Calculated effective electron mass and minimum direct gap of crystals that contain gallium

For this exercise, 11 crystals that contain gallium were calculated with rSCAN in GPAW, and the table gives their effective electron mass and minimum direct gap. The atomic positions and cell shapes come from an earlier relaxation with PBE.

| crystal | electron mass (mₑ) | minimum direct gap (eV) |
|---|---|---|
| Al2Ga2AsP3 (Fmm2) | 0.37 | 1.939 |
| Al2GaBN4 (Pm) | 0.33 | 4.139 |
| AlGaO3 (R-3) | 0.33 | 4.554 |
| GaTlTeSe (C2) | 0.23 | 0.674 |
| AlGaInP3 (Imm2) | 0.17 | 1.764 |
| AlGaInN3 (P3m1) | 0.17 | 1.114 |
| YGaN2 (P3m1) | 0.15 | 1.392 |
| GaAgAsCl (I2_12_12_1) | 0.13 | 1.020 |
| GaCuAsCl (I2_12_12_1) | 0.12 | 0.622 |
| GaAuAsCl (I2_12_12_1) | 0.12 | 0.925 |
| AlGaCu2Se4 (I-4) | 0.11 | 0.762 |

The effective electron mass ranges from 0.11 mₑ for AlGaCu2Se4 up to 0.37 mₑ for Al2Ga2AsP3. As a rule, the minimum direct gap and the effective electron mass rise together here, although the rule need not hold for every pair. A case that runs against it is YGaN2, whose minimum direct gap of 1.392 eV exceeds the 0.674 eV of GaTlTeSe, while its effective electron mass of 0.15 mₑ is smaller than the value for GaTlTeSe, 0.23 mₑ.